# Calculated electron affinity, ionisation energy and minimum direct gap of films that contain gallium

The electron affinity, ionisation energy and minimum direct gap listed here for 9 films that contain gallium are calculated values (LAK, VASP 6.6.1). The calculations use structures relaxed previously with PBEsol.

```
crystal            crystal structure                    film  electron affinity (eV)  ionisation energy (eV)  minimum direct gap (eV)
Ga5Sb2As2P(11-20)                R3m                   4.1 Å                   3.607                   5.265                      2.0
Al2GaInP4(010)                    Cm                   7.9 Å                   4.017                   5.960                      2.2
Ga4InP5(11-20)                   R3m                   7.8 Å                   3.958                   5.728                      2.2
Al2GaP3(010)                       –  12 Å, P at the surface                   4.074                   5.984                      2.4
AlGaCu2O4(001)                  Pnnm                   7.3 Å                   3.477                   4.728                      1.3
Ba3GaN3(0001)                 P6_3/m                  14.2 Å                   2.195                   2.956                      0.9
Ga3In2As3P2(010)                Imm2                   6.1 Å                   4.802                   5.004                      0.9
GaInS2(100)                   Pmn2_1                   3.8 Å                   4.336                   5.886                      1.8
AlGa2N3(010)                    Immm                   8.3 Å                   2.970                   4.673                      2.3
```

No crystal in the table exceeds Ga3In2As3P2(010) in electron affinity (4.802 eV), and none falls below Ba3GaN3(0001) (2.195 eV). In this table, a larger electron affinity usually comes with a higher ionisation energy. Not every pair fits. Although the electron affinity of Ga3In2As3P2(010) is larger than that of Al2GaInP4(010) (4.802 eV, 4.017 eV), its ionisation energy, 5.004 eV, is lower than the 5.960 eV of Al2GaInP4(010). Mean electron affinity: 4.278 eV for the 4 crystals that contain indium, 3.265 eV for the remaining ones.